The following table gives calculated values for 15 crystals of space group Pmmm: the mean nearest-neighbour distance, formation energy and shear modulus, obtained with SevenNet-0 in SevenNet.

| crystal | mean nearest-neighbour distance (Å) | formation energy (eV/atom) | shear modulus (GPa) |
|---|---|---|---|
| Cs2CdPbBrCl5 | 2.949 | -1.54 | 9 |
| NiCuPdSb | 2.667 | -0.19 | 18 |
| Pb4SeS3 | 3.013 | -0.55 | 20 |
| AlCoRh | 2.505 | -0.10 | 34 |
| MnCoNi2 | 2.480 | 0.02 | 46 |
| TiTaCo2Rh2Ru2 | 2.665 | -0.35 | 55 |
| HfTa2NbO8 | 2.044 | -2.80 | 57 |
| BaSrZrNbO6 | 2.240 | -3.00 | 58 |
| Hf2TaNbB8 | 2.028 | -0.88 | 68 |
| BaSrHfNbO6 | 2.238 | -3.07 | 71 |
| NiPtRhRu | 2.655 | 0.04 | 75 |
| Co2NiPt | 2.470 | -0.01 | 78 |
| Sc2TaNbO8 | 2.020 | -3.10 | 78 |
| BaSrTiNbO6 | 2.191 | -2.98 | 79 |
| GeSnO4 | 1.973 | -1.60 | 93 |

On the whole, the shear modulus and the mean nearest-neighbour distance move in opposite directions: where the shear modulus is higher, the mean nearest-neighbour distance is mostly smaller. The trend does not hold for NiPtRhRu and HfTa2NbO8. Although NiPtRhRu has the higher shear modulus, 75 GPa compared with 57 GPa, its mean nearest-neighbour distance of 2.655 Å is larger than that of HfTa2NbO8, 2.044 Å. Along the series BaSrTiNbO6 79 GPa, BaSrZrNbO6 58 GPa, BaSrHfNbO6 71 GPa, where one element moves down its group, the shear modulus does not change in one direction throughout.